# Results for crystals that contain tin: band gap and effective electron mass

We calculate band gap and effective electron mass for 6 crystals that contain tin with r2SCAN, using VASP, and list them below. A prior relaxation with PBE supplies the structures used here. Unlike the other values, the mean atomic mass follows directly from the formula.

```
crystal,structure,mean atomic mass (u),band gap (eV),electron mass (mₑ)
Si2GeSnO8,P2/m,31,2.8,0.300
SnSiO4,I-4,35,3.7,0.603
SiSn3S8,C2,53,2.5,0.476
Si3SnS8,C2,38,2.6,0.642
Ge2SnS3,Cm,60,1.0,0.544
Cs2MnSnTe4,Fddd,119,1.0,0.306
```

A larger band gap mostly comes with a lower mean atomic mass. Not every pair follows the rule. The band gap of SnSiO4 is larger than that of Si2GeSnO8, 3.7 eV against 2.8 eV, yet its mean atomic mass, 35 u, is higher than that of Si2GeSnO8, 31 u.